## Computed mean nearest-neighbour distance, minimum direct gap and electron affinity of selected films with (11-20) faces

For 14 films with (11-20) faces, the mean nearest-neighbour distance, minimum direct gap and electron affinity were calculated with the unnamed code at the r2SCAN+D3(BJ)-ATM level and are given in the table.

| crystal | crystal structure | film | mean nearest-neighbour distance (Å) | minimum direct gap (eV) | electron affinity (eV) |
|---|---|---|---|---|---|
| BP(11-20) | R-3m | 9.7 Å | 1.8192 | 0.975 | 4.87 |
| Al3InBAs5(11-20) | R3m | 5.9 Å | 2.3136 | 0.302 | 4.55 |
| MgSnO3(11-20) | R-3 | 5.3 Å | 1.9928 | 2.669 | 4.47 |
| AlInSbAs(11-20) | P3m1 | 6.6 Å | 2.5345 | 1.394 | 4.28 |
| AlGaInP3(11-20) | P3m1 | 7.9 Å | 2.3603 | 1.892 | 4.02 |
| InP(11-20) | wurtzite | 8.4 Å | 2.5141 | 1.890 | 3.73 |
| MgZn2O3(11-20) | P3m1 | 9.8 Å | 1.9184 | 2.117 | 3.67 |
| GaIn4P5(11-20) | R3m | 4.1 Å | 2.4269 | 2.324 | 3.56 |
| ScInN2(11-20) | P3m1 | 5.3 Å | 2.0524 | 1.432 | 3.35 |
| LiTaO3(11-20) | R3c | 5.2 Å | 1.8588 | 4.452 | 2.15 |
| Sc6TeO12(11-20) | R-3 | 9.2 Å | 1.9616 | 3.803 | 1.66 |
| Ca2NCl(11-20) | R-3m | 9.0 Å | 2.4324 | 1.478 | 1.50 |
| KCaCO3F(11-20) | P-6m2 | 12.9 Å | 1.7601 | 4.704 | 1.33 |
| LaYO3(11-20) | P-3m1 | 3.8 Å | 2.1703 | 3.369 | 1.24 |

There is a tendency for the electron affinity to be smaller in crystals whose minimum direct gap is larger. This does not hold for MgSnO3(11-20) and ScInN2(11-20): MgSnO3(11-20) has the larger minimum direct gap of the two, 2.669 eV compared with 1.432 eV, while its electron affinity of 4.47 eV is larger than the 3.35 eV of ScInN2(11-20). For the 6 crystals that contain oxygen, the mean minimum direct gap is 3.519 eV. The rest have a mean of 1.461 eV.